**Table of work function and density of states near the Fermi level for films with (0001) faces**

This table contains 7 films with (0001) faces together with their work function and density of states near the Fermi level, each calculated with PW91 as implemented in GPAW 26.7.0. The structures used in these calculations had previously been relaxed with PBE.

| crystal | crystal structure | film | work function (eV) | DOS within 0.2 eV of the Fermi level (states/eV per atom) |
|---|---|---|---|---|
| Ag2Rh(0001) | – | 14 Å, Rh at the surface | 5.32 | 1.06 |
| NiAg2(0001) | – | 14 Å, Ni at the surface | 4.78 | 1.18 |
| Cu(0001) | hcp | 8.4 Å | 4.49 | 0.31 |
| Ag(0001) | – | 14 Å, Ag at the surface | 4.47 | 0.30 |
| Cd2Pb3(0001) | – | 15 Å, Cd at the surface | 4.12 | 0.67 |
| Sn2Pb3(0001) | – | 15 Å, Sn at the surface | 4.05 | 0.68 |
| CrW4(0001) | R-3m | 4.5 Å | 3.90 | 1.31 |

The work function ranges from 3.90 eV for CrW4(0001) to 5.32 eV for Ag2Rh(0001). Sorting the crystals by density of states near the Fermi level does not produce any clear ordering in work function. A mean work function of 4.86 eV is found for the 3 crystals that contain silver, and one of 4.14 eV for the rest.